Crystals that contain arsenic, elastic constant C13, elastic constant C33, bulk modulus and mean nearest-neighbour distance

The following 13 crystals that contain arsenic are listed with their elastic constant C13, elastic constant C33, bulk modulus and mean nearest-neighbour distance, as calculated in MACE with MACE-MPA-0.

\begin{tabular}{lrrrrr}
\hline
crystal & structure & C13 (GPa) & C33 (GPa) & bulk modulus (GPa) & mean nearest-neighbour distance (Å) \\
\hline
Li6BiAs & P4/mmm & 23.2 & 42.6 & 30.0 & 2.747 \\
CaAg4As2 & R-3m & 31.7 & 69.7 & 57.5 & 2.772 \\
GaInAs2 & P-4m2 & 47.1 & 79.3 & 55.6 & 2.577 \\
AlGa4As4P & I-4m2 & 56.3 & 100.5 & 72.4 & 2.455 \\
Al2Ga2Sb3As & R3m & 28.9 & 100.5 & 52.0 & 2.606 \\
LiAsO2 & R-3m & 41.3 & 104.7 & 69.8 & 2.213 \\
Al2In3As4P & R3m & 35.9 & 115.4 & 62.6 & 2.519 \\
AlInAs2 & R3m & 37.1 & 117.3 & 62.4 & 2.519 \\
Al2B2Sb2AsP & R3m & 45.5 & 142.6 & 83.8 & 2.208 \\
Li5TiAs2N & P4/mmm & 31.1 & 160.8 & 48.0 & 2.240 \\
Al2AsP & R3m & 55.8 & 162.3 & 91.0 & 2.403 \\
MoAs & I4\_1md & 105.0 & 206.8 & 170.0 & 2.534 \\
BAs & wurtzite & 90.5 & 369.7 & 165.5 & 2.090 \\
\hline
\end{tabular}

The table shows a tendency toward a smaller mean nearest-neighbour distance in crystals with a higher elastic constant C33. One exception: MoAs, with elastic constant C33 206.8 GPa, has a mean nearest-neighbour distance of 2.534 Å, while LiAsO2, with elastic constant C33 104.7 GPa, has 2.213 Å. So MoAs has the higher elastic constant C33 but its mean nearest-neighbour distance is larger. CaAg4As2 has the largest mean nearest-neighbour distance in the table (2.772 Å), BAs the smallest (2.090 Å).